# Calculated maximum shift of a host atom, defect formation energy and outward shift of the neighbours across point defects in crystals that contain carbon

Listed below are 8 point defects in crystals that contain carbon with their maximum shift of a host atom, defect formation energy and outward shift of the neighbours, all calculated with PET-OMAD-S in UPET 0.3.1.

| crystal | crystal structure | defect | max. shift of a host atom (Å) | defect formation energy (eV) | mean outward shift of neighbours (Å) |
|---|---|---|---|---|---|
| Ta7NbC8 | C2/m | C vacancy (site 3 of 4), cell of 31 atoms | 0.066 | 0.5 | 0.06 |
| ZrTiC2 | R-3m | Zr vacancy, cell of 27 atoms | 0.074 | 9.0 | 0.07 |
| Ti2Ta2NbC5 | C2/m | C vacancy (next to 1 Nb, 2 Ta and 3 Ti), cell of 29 atoms | 0.111 | 0.6 | 0.10 |
| Si5Ge6C | P3m1 | Ge-on-Si antisite (site 5 of 5), cell of 36 atoms | 0.043 | 0.0 | 0.04 |
| HfTa2NbC4 | P2/m | Ta vacancy (site 2 of 2), cell of 31 atoms | 0.074 | 5.6 | 0.02 |
| Ta2NbC3 | P-3m1 | C vacancy (next to 3 Nb and 3 Ta), cell of 23 atoms | 0.066 | 0.3 | 0.06 |
| TiTaC2 | R-3m | Ti-on-Ta antisite, cell of 28 atoms | 0.019 | -0.5 | -0.02 |
| Zr2HfAlC4 | Pmmm | Al-on-Hf antisite, cell of 32 atoms | 0.026 | 3.9 | -0.01 |

Across the table, maximum shift of a host atom mostly increases along with outward shift of the neighbours, so a larger outward shift of the neighbours tends to mean a larger maximum shift of a host atom. For the C vacancy in Ta7NbC8 (outward shift of the neighbours 0.06 Å, maximum shift of a host atom 0.066 Å) and the Ta vacancy in HfTa2NbC4 (outward shift of the neighbours 0.02 Å, maximum shift of a host atom 0.074 Å), the tendency fails: the larger outward shift of the neighbours belongs to the C vacancy in Ta7NbC8, yet its maximum shift of a host atom is smaller. Among all entries, the C vacancy in Ti2Ta2NbC5 shows the largest maximum shift of a host atom (0.111 Å) and the Ti-on-Ta antisite in TiTaC2 the smallest (0.019 Å). Neutral defects only, with energies for atoms exchanged with the pure elements.